### Crystals that contain silicon: volume per atom, Debye temperature and bulk modulus

The table gives calculated volume per atom, Debye temperature and bulk modulus for 17 crystals that contain silicon. The calculations were done in the unnamed plane-wave code at the PBE level. PBE usually gives volumes slightly larger than measured, so the densities come out slightly too low.

| crystal | structure | volume per atom (Å³) | elastic Debye temperature (K) | bulk modulus (GPa) |
|---|---|---|---|---|
| Ba2SiN2Cl2 | C2/m | 26.799 | 210 | 32 |
| MgAg2SiS4 | Pmn2_1 | 22.104 | 259 | 55 |
| Si4Ge5Pb | I-4m2 | 23.870 | 335 | 62 |
| Si4GeSn | P3m1 | 23.327 | 425 | 70 |
| Y5Si3Ge | P6_3/mcm | 23.429 | 337 | 72 |
| ZrHfSiGe | Pmma | 18.642 | 270 | 113 |
| HfTiSiGe | Pmma | 16.989 | 277 | 116 |
| Si5GeC4 | I-4 | 12.229 | 892 | 167 |
| Mg2SiGeO6 | R3 | 9.567 | 766 | 175 |
| Nb3Si | Pm-3n | 16.703 | 425 | 182 |
| HfSi4GeN8 | Pm | 11.989 | 527 | 193 |
| TaSiC2 | P-4m2 | 12.497 | 407 | 193 |
| Nb2SiC | P4/mmm | 14.193 | 559 | 196 |
| In4SiGe3O14 | R-3m | 10.667 | 528 | 200 |
| In4Si3GeO14 | R-3m | 10.148 | 571 | 211 |
| Hf2SiGeO8 | Cmmm | 10.864 | 595 | 220 |
| CrCo2Si | Heusler | 11.179 | 538 | 226 |

Crystals with a higher bulk modulus mostly have a smaller volume per atom. This does not hold for Nb2SiC and Mg2SiGeO6, though: the bulk modulus of Nb2SiC is higher (196 GPa compared with 175 GPa), yet its volume per atom is larger than that of Mg2SiGeO6 (14.193 Å³ compared with 9.567 Å³). Y5Si3Ge and MgAg2SiS4 also break the pattern: Y5Si3Ge has the higher bulk modulus (72 GPa against 55 GPa), yet its volume per atom of 23.429 Å³ is larger than the 22.104 Å³ of MgAg2SiS4. For the 4 crystals in the table that contain oxygen, the mean bulk modulus comes to 202 GPa. For all the others it is 129 GPa. The highest bulk modulus we found belongs to CrCo2Si, at 226 GPa. The lowest belongs to Ba2SiN2Cl2, at 32 GPa.